Crystals that contain silicon: volume per atom and density

For 16 crystals that contain silicon, volume per atom and density were calculated with PBE using the unnamed plane-wave code. The results are tabulated below. Unlike the other columns, the mean atomic mass comes from the formula alone.

```
crystal      structure  volume per atom (Å³)  mean atomic mass (u)  density (g/cm³)
SiB          rock salt                  10.1                    19             3.20
SiC             P6_3mc                  10.5                    20             3.17
SiC                 Pm                  10.9                    20             3.06
HfSi2B4         P6/mmm                  11.1                    40             5.93
Si4C3           P6_3/m                  12.7                    21             2.77
Si2F            P6/mmm                  13.9                    25             2.99
PdWSi5          P4/mmm                  15.0                    62             6.81
V2Si      antifluorite                  15.3                    43             4.70
Ti3PdSi           Cmmm                  16.2                    56             5.70
RuSi4Ge2          Cmcm                  16.4                    51             5.19
SiO2          P6_3/mmc                  17.3                    20             1.92
TaSi3            F-43m                  18.3                    66             6.03
Ti3Si2           Pm-3m                  18.8                    40             3.52
SiAs3            Im-3m                  19.1                    63             5.49
PdRu5Si          F-43m                  22.6                    91             6.72
SiGe7             R-3m                  23.4                    67             4.76
```

- In most cases, the volume per atom increases as the mean atomic mass does.
- HfSi2B4 departs from this. Its mean atomic mass is higher than that of SiO2 (40 u against 20 u), yet its volume per atom is smaller (11.1 Å³ against 17.3 Å³).
- The tendency also fails for PdWSi5 and Ti3Si2. With mean atomic mass values of 62 u and 40 u, PdWSi5 has the higher mean atomic mass, yet its volume per atom, 15.0 Å³, is smaller than that of Ti3Si2, 18.8 Å³.
- The 3 crystals that contain carbon have a mean volume per atom of 11.4 Å³, the others one of 16.7 Å³.
- The volume per atom is largest for SiGe7, at 23.4 Å³, and smallest for SiB, at 10.1 Å³.